### Crystals that contain gallium, with calculated minimum direct gaps

For 13 crystals that contain gallium, the minimum direct gaps were calculated with PBEsol+D3 in SIESTA 5.4.2 and collected in the table below. Structural relaxation had been carried out earlier with a different method, PBE+D3(BJ). The column of mean atomic masses was obtained from the formulas, not from the calculations.

| crystal | structure | mean atomic mass (u) | minimum direct gap (eV) |
|---|---|---|---|
| GaIn3Te4 | P3m1 | 115.57 | 0.2 |
| GaIn3Se4 | P3m1 | 91.26 | 0.3 |
| Ga2TeSe | R3m | 86.50 | 0.3 |
| GaTe | P-6m2 | 98.66 | 0.4 |
| GaIn2Se2S | Cm | 81.56 | 0.6 |
| GaSe | P-6m2 | 74.35 | 0.7 |
| AlGa2In3Se3S3 | Cm | 70.33 | 0.8 |
| GaIn3S4 | P3m1 | 67.80 | 0.8 |
| ZnGa2S4 | R-3m | 47.58 | 1.2 |
| ZnGa2S4 | spinel | 47.58 | 1.5 |
| GaS | P6_3/mmc | 50.89 | 1.6 |
| ZnGa2S4 | I-42m | 47.58 | 2.0 |
| ZnGa2S4 | P-42m | 47.58 | 2.2 |

The largest minimum direct gap was calculated for ZnGa2S4 (P-42m), at 2.2 eV, and the smallest minimum direct gap for GaIn3Te4, at 0.2 eV. Crystals with a larger minimum direct gap tended to have a lower mean atomic mass. Compared with ZnGa2S4 (R-3m), GaS had a larger minimum direct gap, 1.6 eV against 1.2 eV, but a higher mean atomic mass, 50.89 u against 47.58 u, contrary to the tendency. For the 4 crystals that contain zinc, the mean minimum direct gap came to 1.7 eV. The remaining crystals averaged 0.6 eV. The minimum direct gap decreased at every step along GaIn3S4 0.8 eV, GaIn3Se4 0.3 eV, GaIn3Te4 0.2 eV, in which only one element changed, moving down its group.